Listed below are the distance to the site's neighbours and change in volume per atom of 10 point defects in crystals that contain aluminium. All values were calculated with PBE using VASP.

```
crystal,crystal structure,defect,mean distance to neighbours (Å),change in volume (%)
AlGa2InSb4,P3m1,"As-doped, cell of 32 atoms",2.57,-1.480
AlGaInP3,P3m1,"Si-doped, cell of 24 atoms",2.33,-0.590
Al5CuMo2,P4/mmm,25% V,2.70,-0.567
Ti2AlPt2P,R3m,"Ir-doped, cell of 24 atoms",2.54,-0.325
Al5GaSb6,Cm,6.67% Si,2.68,0.164
TiAlPdAs,Pmn2_1,12.5% Zn,2.86,0.380
Al2GaInN4,P-42m,6.25% Zn,2.06,0.508
AlGaBiSb,P3m1,"Pb-doped, +0.75% biaxial strain in the (0001) plane, cell of 36 atoms",3.00,0.673
AlGaIn3N5,R3m,"Pb-doped, cell of 40 atoms",2.27,2.729
DyAl2,cubic Laves,25% Hg,2.84,6.533
```

The change in volume per atom ranges from −1.480 % for As-doped AlGa2InSb4 to 6.533 % for DyAl2 with 25% Hg. The change in volume per atom and the distance to the site's neighbours do not appear to be related in any clear way here.